This brief covers 16 crystals that contain copper. Their bulk modulus and Young's modulus, as listed in the table, were calculated with PET-OMat-S in UPET.

```
crystal       structure  bulk modulus (GPa)  Young's modulus (GPa)
Cu5TeSe2S2          R3m               71.73                  27.53
MgCu3HgS5           R3m               67.06                  41.68
Li2Cu2SnS4        I-42m               44.21                  48.86
La2ZnCu2Sn           Pc               50.63                  51.74
CoCuSb4            Fdd2               79.72                  75.84
MgCu3O4            P3m1              130.67                  76.85
AlCuAg2              Cm              103.02                  86.87
AlCu             P4/mmm              111.49                 104.42
TiTaCu2            Pmmm              139.76                 108.55
GdGa2Cu            Cmmm               77.34                 111.28
Mn3Cu3Sn2          P4mm              100.13                 120.34
Al3In3Co2Cu2         Pm               97.90                 131.22
Al4NiCu2Ir         Pmmm              148.28                 138.29
Co2Ni3Cu2           R3m              182.73                 210.78
V2Cu3Ir3          P-4m2              217.33                 217.17
Co2NiCuPt2         Pmm2              189.43                 217.96
```

Among the crystals listed, V2Cu3Ir3 has the highest bulk modulus (217.33 GPa) and Li2Cu2SnS4 the lowest (44.21 GPa). A higher bulk modulus is, for the most part, accompanied by a higher Young's modulus. The tendency does not hold for MgCu3O4 compared with GdGa2Cu. Although the bulk modulus of MgCu3O4 is higher, 130.67 GPa as opposed to 77.34 GPa, its Young's modulus of 76.85 GPa is lower than the 111.28 GPa of GdGa2Cu.

It should be borne in mind that such calculations do not show whether every crystal listed can be synthesised. Some are known only as computed structures.